### Selenium interstitials: calculated gap between filled and empty levels, maximum shift of a host atom and defect formation energy

The following table gives the gap between filled and empty levels, maximum shift of a host atom and defect formation energy for 7 selenium interstitials. These values come from PBEsol calculations carried out in Quantum ESPRESSO.

| crystal | crystal structure | defect | gap between filled and empty levels (eV) | max. shift of a host atom (Å) | defect formation energy (eV) |
|---|---|---|---|---|---|
| ZrSeF2 | P4/mmm | Se interstitial, cell of 33 atoms | 0.64 | 1.36 | 0.066 |
| Hg6Te5Se | P3m1 | Se interstitial, cell of 37 atoms | 0.00 | 1.01 | 0.750 |
| Cd3HgSeS3 | P3m1 | Se interstitial, cell of 33 atoms | 0.14 | 1.28 | 1.386 |
| Zn2Cd2SeS3 | Pm | Se interstitial, cell of 33 atoms | 0.96 | 1.11 | 1.598 |
| BaCu2Se2 | I4/mmm | Se interstitial, cell of 26 atoms | 0.34 | 1.58 | 1.716 |
| BaSe | rock salt | Se interstitial, cell of 33 atoms | 1.61 | 2.24 | 5.425 |
| BeSe | zinc blende | Se interstitial, cell of 55 atoms | 1.73 | 1.15 | 5.761 |

A higher defect formation energy is, in most cases, accompanied by a larger gap between filled and empty levels. The Se interstitial in Cd3HgSeS3 departs from this trend. Its defect formation energy is higher than that of the Se interstitial in ZrSeF2 (1.386 eV against 0.066 eV), yet its gap between filled and empty levels is smaller (0.14 eV against 0.64 eV).

The defects are neutral, and their energies refer to atoms exchanged with the pure elements.